## Density and volume per atom of crystals that contain tellurium

I calculated the density and volume per atom of 11 crystals that contain tellurium with PBE in VASP, and the results are in the table below. The mean atomic mass is given by the formula alone, so it is not a calculated result.

| crystal | structure | mean atomic mass (u) | density (g/cm³) | volume per atom (Å³) |
|---|---|---|---|---|
| WTe | CsCl type | 155.72 | 13.91 | 18.59 |
| Na2P2Te | I4/mmm | 47.11 | 3.60 | 21.76 |
| ZnBe3Te4 | P1 | 75.35 | 5.13 | 24.41 |
| PtTe2 | cubic Laves | 150.09 | 9.37 | 26.60 |
| Si2Te4S | P-1 | 85.52 | 5.09 | 27.89 |
| Sn3Te | P-4m2 | 120.93 | 6.88 | 29.20 |
| Y2Te | antifluorite | 101.80 | 5.49 | 30.79 |
| HfMoTe6 | P3m1 | 130.00 | 6.94 | 31.10 |
| Ga2TeS5 | F-43m | 53.42 | 2.62 | 33.80 |
| Sr2TeSe | R-3m | 95.45 | 4.59 | 34.55 |
| Bi4Te3 | R-3m | 174.10 | 8.02 | 36.03 |

Bi4Te3 has the largest volume per atom in the table, 36.03 Å³, and WTe the smallest, 18.59 Å³. I don't see a clear connection between the density and the volume per atom in these results. To get the density, divide the mean atomic mass by the volume per atom. If the mass is in u and the volume in Å³, a factor of 1.6605 converts the result to g/cm³.

With PBE, the volumes tend to come out a little larger than measured ones, which makes the densities slightly too low.